### Table of density and volume per atom for crystals of space group I-4m2 that contain phosphorus

This exercise uses 13 crystals of space group I-4m2 that contain phosphorus. Their density and volume per atom come from calculations with MACE-MPA-0+D3(BJ) in MACE. Note the mean atomic mass column. It is taken from the formula, not from the calculations.

```json
[
  {"crystal": "In5SbAs2P2", "density (g/cm³)": 5.263, "volume per atom (Å³)": 28.64, "mean atomic mass (u)": 90.8},
  {"crystal": "In3AsP2", "density (g/cm³)": 4.971, "volume per atom (Å³)": 26.80, "mean atomic mass (u)": 80.2},
  {"crystal": "In5AsP4", "density (g/cm³)": 4.851, "volume per atom (Å³)": 26.46, "mean atomic mass (u)": 77.3},
  {"crystal": "In2BAs2P", "density (g/cm³)": 5.194, "volume per atom (Å³)": 22.45, "mean atomic mass (u)": 70.2},
  {"crystal": "Al3Sb2P", "density (g/cm³)": 3.850, "volume per atom (Å³)": 25.55, "mean atomic mass (u)": 59.2},
  {"crystal": "Ga5As2P3", "density (g/cm³)": 4.620, "volume per atom (Å³)": 21.26, "mean atomic mass (u)": 59.1},
  {"crystal": "Ga3AsP2", "density (g/cm³)": 4.541, "volume per atom (Å³)": 21.09, "mean atomic mass (u)": 57.7},
  {"crystal": "Al2In3P5", "density (g/cm³)": 3.918, "volume per atom (Å³)": 23.45, "mean atomic mass (u)": 55.3},
  {"crystal": "AlGa4P5", "density (g/cm³)": 3.784, "volume per atom (Å³)": 20.22, "mean atomic mass (u)": 46.1},
  {"crystal": "Al2BAs2P", "density (g/cm³)": 3.604, "volume per atom (Å³)": 18.86, "mean atomic mass (u)": 40.9},
  {"crystal": "Y2AsPO8", "density (g/cm³)": 4.445, "volume per atom (Å³)": 12.82, "mean atomic mass (u)": 34.3},
  {"crystal": "Al4GaP5", "density (g/cm³)": 2.738, "volume per atom (Å³)": 20.17, "mean atomic mass (u)": 33.3},
  {"crystal": "B3AsP2", "density (g/cm³)": 3.896, "volume per atom (Å³)": 12.03, "mean atomic mass (u)": 28.2}
]
```

The density ranges from 2.738 g/cm³ for Al4GaP5 to 5.263 g/cm³ for In5SbAs2P2. Crystals with a higher mean atomic mass mostly have a higher density as well. The trend has exceptions. One is Al3Sb2P. Its mean atomic mass is 59.2 u, above the 34.3 u of Y2AsPO8. But its density, 3.850 g/cm³, is lower than the 4.445 g/cm³ of Y2AsPO8. Why is Al3Sb2P less dense than Y2AsPO8, although its atoms are heavier? Its atoms take up more room: 25.55 Å³ per atom against 12.82 Å³. Density is the mean atomic mass divided by the volume per atom, so this explains the result. A calculation like this does not show that a crystal can be made. Some of these crystals exist only on paper.